This section reports the Fermi velocities of 17 crystals of space group I4/mmm. The values were computed at the PBEsol level using Quantum ESPRESSO. The crystal structures had been relaxed with PBE before these calculations. The mean atomic mass requires no calculation of the crystal. It is fixed by the composition.

```
crystal,mean Fermi velocity (×10⁵ m/s),mean atomic mass (u)
VAl3,2.1,33.0
Si2Sn,11.9,58.3
AlGa3,14.1,59.0
NiCu3,5.4,62.3
TiGe2,4.2,64.4
Cu2Rh,3.1,76.7
NiAg3,5.5,95.6
Cu2Pt,7.6,107.4
TaAl2Pt,3.4,107.5
WGe2,4.6,109.7
WAs2,4.8,111.2
In,14.5,114.8
PtRu2,5.3,132.4
Pd2Pt,2.8,136.0
Pt2Si,10.4,139.4
NbW2,8.0,153.5
PdIr2,3.9,163.6
```

The Fermi velocity ranges from 2.1 ×10⁵ m/s for VAl3 to 14.5 ×10⁵ m/s for In. The Fermi velocity does not follow the mean atomic mass in any evident way.